Crystals that contain tungsten compared by density of states near the Fermi level and density

We calculated the density of states near the Fermi level and density of 8 crystals that contain tungsten with PBE in SIESTA, and the results are listed below. The mean atomic mass is not a result of the calculations. It follows directly from the formula.

```
crystal   structure  DOS within 0.2 eV of the Fermi level (states/eV per atom)  mean atomic mass (u)  density (g/cm³)
CuW          P4/mmm                                                       0.80                123.69             14.6
NiIrW2         Pmm2                                                       0.69                154.65             17.8
WAs2           C2/m                                                       0.43                111.23             10.5
Co3W     Cu3Au type                                                       0.67                 90.16             12.9
AgW            Cmme                                                       0.51                145.86             14.3
W2MoN3        P-6m2                                                       0.56                 84.28             13.5
W2N       CdI2 type                                                       0.69                127.23             17.0
ZrAlWC        P-6m2                                                       0.56                 78.51              8.6
```

The density of states near the Fermi level ranges from 0.43 states/eV per atom for WAs2 up to 0.80 states/eV per atom for CuW. On the whole, crystals with a higher density of states near the Fermi level also have a higher density, though not every pair follows this. Co3W goes against this: its density of states near the Fermi level is higher than that of AgW (0.67 states/eV per atom against 0.51 states/eV per atom), yet its density is lower (12.9 g/cm³ against 14.3 g/cm³).